# Calculated band gaps of crystals that contain phosphorus

For 6 crystals that contain phosphorus, we calculated band gaps with QSGW, using VASP. The results are given in the following table. These calculations start from structures that had previously been relaxed with PBEsol. Note on the table: the mean atomic mass follows from the formula and is not an output of the calculations.

| crystal | band gap (eV) | mean atomic mass (u) |
|---|---|---|
| In3AsP2 (P3m1) | 1.19 | 80.22 |
| B4AsP3 (I-42m) | 2.10 | 26.39 |
| Ga3AsP2 (P3m1) | 2.14 | 57.67 |
| AlGaAsP (Pmm2) | 2.14 | 50.65 |
| Al3AsP2 (P3m1) | 2.35 | 36.30 |
| CsNa2P (Heusler) | 2.40 | 52.47 |

Of all entries, In3AsP2 shows the smallest band gap, 1.19 eV, and CsNa2P the largest, 2.40 eV. No clear connection between the band gap and the mean atomic mass can be seen in these data.